# A table of mean nearest-neighbour distance and net spin moment per atom for crystals that contain magnesium

For 9 crystals that contain magnesium we list here the mean nearest-neighbour distance and net spin moment per atom, which were obtained from calculations with r2SCAN+rVV10, carried out in the unnamed code. The column of mean atomic masses is derived from the formulae and does not depend on the calculations.

| crystal | structure | mean atomic mass (u) | mean nearest-neighbour distance (Å) | net moment per atom (μB) |
|---|---|---|---|---|
| MgMnS2 | P-4m2 | 35.84 | 2.410 | 0.00 |
| MgMnSe2 | P-4m2 | 59.30 | 2.535 | 0.00 |
| MgMnTe2 | P-4m2 | 83.61 | 2.740 | 0.00 |
| MgCd3Cu2O6 | P31m | 48.72 | 1.996 | 0.17 |
| MgVO3 | Cmcm | 24.65 | 1.821 | 0.20 |
| La2MgMnO6 | R-3 | 45.31 | 2.012 | 0.30 |
| TmMg3 | Cu3Au type | 60.46 | 3.306 | 0.39 |
| MgCd3Co2O6 | P31m | 47.95 | 2.007 | 0.50 |
| Sr3MgFe2O6 | P4/mmm | 41.24 | 2.138 | 0.62 |

MgCd3Cu2O6 and MgCd3Co2O6 have nearly the same mean nearest-neighbour distance, 1.996 Å and 2.007 Å, but their net spin moments per atom differ clearly, at 0.17 μB and 0.50 μB. As far as this set of crystals is concerned, the mean nearest-neighbour distance gives no clear indication of the net spin moment per atom.